In a series of UPET 0.3.1 calculations with PET-MAD-S 1.6, the Young's modulus, density, bulk modulus and longitudinal speed of sound were determined for 11 crystals that contain caesium, and the table summarizes the outcome.

```
crystal            structure  Young's modulus (GPa)  density (g/cm³)  bulk modulus (GPa)  longitudinal speed of sound (km/s)
CsHgF3      cubic perovskite                   48.4            6.722                  58                                 3.5
CsZnBi                P4/nmm                   23.9            6.288                  15                                 2.1
Cs4LiAgBi2              Amm2                   14.5            4.960                  12                                 2.0
CsGeI2Br                Pmmm                   24.6            4.559                  19                                 2.6
Cs2LiBi                 Cmcm                   15.1            4.330                  10                                 2.0
CsRbF2                  R-3m                   31.7            4.320                  27                                 3.1
CsRbZrF6                P3m1                   34.6            4.232                  28                                 3.3
Cs2HF                   R-3m                   22.2            4.053                  15                                 2.6
CsNaGeBr6              F-43m                   16.7            3.659                  15                                 2.5
Cs3Br2Cl               P-6m2                   14.1            3.544                  12                                 2.4
CsRbH2                  R-3m                   22.9            3.123                  11                                 2.8
```

A general tendency emerges from the data, in that a higher longitudinal speed of sound is usually found in crystals with a higher Young's modulus. Not all crystals follow the trend, as CsZnBi and Cs2HF show. The Young's modulus is higher for CsZnBi (23.9 GPa versus 22.2 GPa), but the longitudinal speed of sound of CsZnBi, 2.1 km/s, is lower than that of Cs2HF, 2.6 km/s. Another exception is found when Cs2LiBi is compared with Cs3Br2Cl. With 15.1 GPa against 14.1 GPa, Cs2LiBi has the higher Young's modulus of the two, yet its longitudinal speed of sound is lower, namely 2.0 km/s as opposed to 2.4 km/s for Cs3Br2Cl. For the 3 crystals that contain bismuth, the mean longitudinal speed of sound is 2.0 km/s, and for all other crystals in the table it is 2.9 km/s.